# Results for point defects in crystals that contain phosphorus: maximum atomic spin moment and defect formation energy

This table contains calculated values of maximum atomic spin moment and defect formation energy for 6 point defects in crystals that contain phosphorus. The calculations used PBEsol and were carried out in VASP 6.6.1.

| crystal | crystal structure | defect | max. spin moment of an atom (μB) | defect formation energy (eV) |
|---|---|---|---|---|
| Li4CdP2 | R-3m | P-on-Cd antisite, cell of 28 atoms | 0.128 | 0.4 |
| Li5TiP3 | C2/c | Ti vacancy, cell of 35 atoms | 0.314 | 5.9 |
| AlB3P4 | P-43m | P interstitial, cell of 33 atoms | 0.125 | 3.1 |
| MoPO5 | P4/n | Mo vacancy, cell of 27 atoms | 1.332 | 9.7 |
| Ga3AsP2 | I-4m2 | Ga vacancy (next to 4 P), cell of 29 atoms | 0.068 | 4.2 |
| BPO4 | I-4 | P interstitial, cell of 31 atoms | 0.355 | 4.9 |

Of all entries, the Mo vacancy in MoPO5 has the highest defect formation energy, 9.7 eV, and the P-on-Cd antisite in Li4CdP2 the lowest, 0.4 eV. Crystals with a higher defect formation energy mostly have a larger maximum atomic spin moment as well. The tendency does not hold for the Ga vacancy in Ga3AsP2 compared with the P-on-Cd antisite in Li4CdP2. Although the defect formation energy of the Ga vacancy in Ga3AsP2 is higher (4.2 eV against 0.4 eV), its maximum atomic spin moment, 0.068 μB, is smaller than the 0.128 μB of the P-on-Cd antisite in Li4CdP2.

The defects carry no charge, and the pure elements serve as the reservoirs for exchanged atoms.